## Fermi velocity and net spin moment per atom of crystals that contain copper

This file holds Fermi velocity and net spin moment per atom for 11 crystals that contain copper. The values come from LDA calculations run in FLEUR. The structures used here come from an earlier relaxation with PBEsol. The mean atomic mass is given by the formula of each crystal. It is not a result of the calculations.

| crystal | mean atomic mass (u) | mean Fermi velocity (×10⁵ m/s) | net moment per atom (μB) |
|---|---|---|---|
| CoCuAu2 (C2/m) | 129.1 | 2.6 | 0.41 |
| NiCu2Pt (F-43m) | 95.2 | 2.1 | 0.00 |
| CrInCuRu (P4mm) | 82.9 | 2.0 | 0.72 |
| CoCu2Ag (Pmm2) | 73.5 | 2.9 | 0.36 |
| AlCu2Mo (F-43m) | 62.5 | 2.0 | 0.00 |
| NiCu (CsCl type) | 61.1 | 2.1 | 0.00 |
| Co2Cu (CdI2 type) | 60.5 | 3.2 | 1.02 |
| CoNi2Cu (P2/m) | 60.0 | 2.3 | 0.64 |
| Ni3Cu (Cmmm) | 59.9 | 2.1 | 0.31 |
| Al2CoCu (P4mm) | 44.1 | 3.8 | 0.12 |
| Al2CoCu (P4/mmm) | 44.1 | 4.5 | 0.00 |

In this table, the net spin moment per atom says little about the mean atomic mass. 3 crystals in the table contain aluminium. Their mean net spin moment per atom is 0.04 μB, against 0.43 μB for the rest.